The table lists the band gap and ionisation energy of 10 films with (010) faces. All values were calculated with PBE0@PBE in GPAW. The crystal structures were relaxed with PBE before these calculations.

```
crystal           crystal structure                    film  band gap (eV)  ionisation energy (eV)
GeSnO4(010)                  P2_1/c                   7.0 Å           3.87                     9.7
YNbO4(010)                     C2/c                  16.6 Å           6.11                     8.7
Li3Zn2SbO6(010)                C2/m                   9.2 Å           4.82                     7.5
Cd4SeS3(010)                     Cm                   6.4 Å           3.48                     7.0
Ge2SnN4(010)                 P2_1/m                   8.1 Å           1.82                     7.0
AlGa2P2N(010)                    Cm                   3.7 Å           3.83                     6.8
Ga4Se5S(010)                      –  12 Å, S at the surface           2.86                     6.5
Al2Ga2InAs5(010)                 Cm                   4.1 Å           3.09                     6.1
AlGa2As3(010)                  Imm2                  12.2 Å           2.28                     5.8
BaGa2As2(010)                P2_1/c                  20.2 Å           1.77                     4.9
```

YNbO4(010) has the largest band gap in the table, at 6.11 eV. BaGa2As2(010) has the smallest band gap, at 1.77 eV. There is a trend in the table. Crystals with a larger band gap tend to have a higher ionisation energy.

The trend does not hold for Al2Ga2InAs5(010) and Ge2SnN4(010). Al2Ga2InAs5(010) has a band gap of 3.09 eV and Ge2SnN4(010) one of 1.82 eV. Still, the ionisation energy of Al2Ga2InAs5(010) is lower: 6.1 eV against 7.0 eV. GeSnO4(010) and AlGa2P2N(010) have almost the same band gap, 3.87 eV and 3.83 eV. But their ionisation energy is clearly different: 9.7 eV for GeSnO4(010) and 6.8 eV for AlGa2P2N(010). 3 crystals in the table contain oxygen. Their mean band gap is 4.93 eV. The other crystals have a mean band gap of 2.73 eV.